Computed values of ionisation energy, minimum direct gap and electron affinity for films that contain strontium

The table below lists the ionisation energy, minimum direct gap and electron affinity of 11 films that contain strontium, as I calculated them with HISS in the unnamed code. The crystal structures come from an earlier relaxation with HSE06.

| crystal | crystal structure | film | ionisation energy (eV) | minimum direct gap (eV) | electron affinity (eV) |
|---|---|---|---|---|---|
| Sr2MgSb2(100) | Cmc2_1 | 7.1 Å | 4.1 | 0.9 | 3.2 |
| Sr2SnO4(110) | Cmce | 7.8 Å | 6.5 | 4.8 | 1.7 |
| SrMg2As2(10-11) | P-3m1 | 16.9 Å | 4.3 | 2.5 | 2.0 |
| SrGeF6(110) | Fm-3m | 11.9 Å | 10.7 | 8.2 | 2.5 |
| SrAlGaSe4(100) | P4/nbm | 11.5 Å | 7.0 | 3.6 | 3.5 |
| SrS3(010) | Aea2 | 4.0 Å | 5.6 | 3.1 | 2.5 |
| SrCa4O5(010) | C2/m | 5.1 Å | 4.4 | 3.1 | 1.3 |
| Sr2ZnAsP(110) | Cmc2_1 | 4.1 Å | 3.6 | 1.8 | 1.9 |
| SrB2C2(100) | I4/mcm | 10.8 Å | 5.0 | 2.4 | 2.9 |
| SrTa2O6(11-20) | P-31m | 10.6 Å | 9.4 | 6.7 | 2.7 |
| Sr2TiO4(100) | I4/mmm | 5.8 Å | 5.1 | 4.2 | 1.3 |

The minimum direct gap of SrGeF6(110), 8.2 eV, is the largest in the table, and that of Sr2MgSb2(100), 0.9 eV, is the smallest. The minimum direct gap tends to grow with the ionisation energy, with some exceptions. I note Sr2MgSb2(100) and Sr2ZnAsP(110) as one departure from the rule. The ionisation energy of Sr2MgSb2(100) (4.1 eV) is higher than that of Sr2ZnAsP(110) (3.6 eV), and still its minimum direct gap, 0.9 eV, is smaller than 1.8 eV.